Computed values: maximum shift of a host atom and defect formation energy of silicon interstitials

The table below lists the maximum shift of a host atom and defect formation energy of 10 silicon interstitials, all calculated with MACE-MPA-0 in MACE.

```
crystal    crystal structure                                                                       defect  max. shift of a host atom (Å)  defect formation energy (eV)
SiGe                     R3m  Si interstitial, +0.5% biaxial strain in the (0001) plane, cell of 33 atoms                           0.08                         2.761
BaSi2                   Pnma                                            Si interstitial, cell of 25 atoms                           1.36                         1.710
Si2Ge3Sn3               P3m1                                            Si interstitial, cell of 33 atoms                           2.44                         1.811
CdSiN2                   R3m                                            Si interstitial, cell of 29 atoms                           0.68                        −1.037
HfZn4SiO8                I-4                                            Si interstitial, cell of 29 atoms                           1.18                         2.333
Co4NiSi10               C2/m                                            Si interstitial, cell of 46 atoms                           2.25                         3.170
SiGe3                   C2/m                                            Si interstitial, cell of 33 atoms                           1.64                         3.121
Pt2MoSi3              Pmc2_1                                            Si interstitial, cell of 25 atoms                           1.86                         2.279
SiGe4                   R-3m                                            Si interstitial, cell of 31 atoms                           0.11                         2.892
HfSiS                 P4/nmm     Si interstitial, −1% biaxial strain in the (001) plane, cell of 25 atoms                           0.29                         3.583
```

Within this table, knowing the defect formation energy of a crystal does not help to predict its maximum shift of a host atom in any clear way. Looking down the column, the Si interstitial in HfSiS has the highest defect formation energy in the table (3.583 eV), while the Si interstitial in CdSiN2 has the lowest (−1.037 eV).

All defects here are neutral. Their energies refer to atoms exchanged with the pure elements.